## Change in volume per atom and distance to the site's neighbours of point defects in crystals that contain nickel

The table below lists the change in volume per atom and distance to the site's neighbours of 9 point defects in crystals that contain nickel. All values were calculated with EAM in LAMMPS.

| crystal | crystal structure | defect | change in volume (%) | mean distance to neighbours (Å) |
|---|---|---|---|---|
| FeNi | C2 | 5.56% Co | -0.20 | 2.5176 |
| Fe2Co3Ni3 | P4mm | 8.33% Pt | 0.39 | 2.5378 |
| NiCu | P4/mmm | Au-doped, cell of 32 atoms | 1.24 | 2.5624 |
| Ni3Pt2 | C2/m | Fe-doped, cell of 30 atoms | 0.08 | 2.5754 |
| Fe2CoNi2 | I4mm | 10% Al | 1.59 | 2.5912 |
| Ni2Pd | CdI2 type | 11.1% Co | -1.39 | 2.5943 |
| NiPd | C2/m | 5.56% Ag | 1.36 | 2.7046 |
| TiNi | P2_1/m | 8.33% Ag, −1.5% biaxial strain in the (010) plane | 1.79 | 2.7360 |
| ZrNi2 | cubic Laves | 25% Ti | -1.49 | 2.8491 |

The largest distance to the site's neighbours in the table was found for ZrNi2 with 25% Ti, at 2.8491 Å, while the smallest distance to the site's neighbours was that of FeNi with 5.56% Co, at 2.5176 Å. No clear relation between change in volume per atom and distance to the site's neighbours could be seen in this table. Averaged over the 3 crystals that contain iron, the distance to the site's neighbours was 2.5489 Å. For the other crystals it was 2.6703 Å.